Table of lattice parameter a, formation energy and maximum zone-centre phonon frequency without LO shift for crystals of the CsCl type

The table below lists the lattice parameter a, formation energy and maximum zone-centre phonon frequency without LO shift of 10 crystals of the CsCl type, all calculated with SevenNet-0 in SevenNet.

| crystal | a (Å) | formation energy (eV/atom) | max. phonon at Γ, no LO shift (cm⁻¹) |
|---|---|---|---|
| MgAu | 3.31 | −0.6194 | 163.5 |
| FeRu | 2.97 | 0.0485 | 165.0 |
| ThGd | 3.99 | 0.1188 | 52.3 |
| TiRu | 3.09 | −0.7887 | 147.8 |
| ThY | 4.00 | 0.1303 | 70.2 |
| AlNi | 2.89 | −0.6697 | 218.8 |
| TaRu | 3.18 | −0.3456 | 45.6 |
| AlRu | 3.01 | −0.6909 | 195.7 |
| CoCu | 2.84 | 0.2252 | 239.0 |
| ZrRu | 3.28 | −0.6201 | 74.7 |

There is a tendency in the table: a higher maximum zone-centre phonon frequency without LO shift mostly comes with a smaller lattice parameter a. The tendency does not hold for MgAu and TaRu. The maximum zone-centre phonon frequency without LO shift of MgAu is higher, 163.5 cm⁻¹ compared with 45.6 cm⁻¹, but its lattice parameter a, 3.31 Å, is larger than that of TaRu, 3.18 Å. The lattice parameter a spans the range from 2.84 Å for CoCu to 4.00 Å for ThY.